The table below gives the minimum direct gap and effective hole mass of 7 crystals that contain selenium, as calculated with LDA in VASP. Structural relaxation preceded these calculations and was carried out with r2SCAN.

| crystal | minimum direct gap (eV) | hole mass (mₑ) |
|---|---|---|
| Ag2SeBr6 (Fm-3m) | 0.66 | 0.96 |
| Ba4Y2ScSbSe10 (Cm) | 1.25 | 1.98 |
| Cd5Te4Se (I-4m2) | 0.35 | 0.09 |
| Mg8Te7Se (Pmm2) | 2.02 | 0.41 |
| Zn8Te7Se (Pmm2) | 0.84 | 0.18 |
| MgCd2HgSe4 (Cm) | 0.39 | 0.18 |
| ZnCd2Te2Se (Imm2) | 0.35 | 0.10 |

The mean minimum direct gap is 0.36 eV for the 3 crystals that contain cadmium, as against 1.19 eV for the rest of the table. In general, a larger minimum direct gap is accompanied by a larger effective hole mass, though the relation is not strict. An exception is found in Mg8Te7Se and Ag2SeBr6. The minimum direct gap of Mg8Te7Se is larger (2.02 eV against 0.66 eV), but its effective hole mass, at 0.41 mₑ, is smaller than that of Ag2SeBr6, at 0.96 mₑ.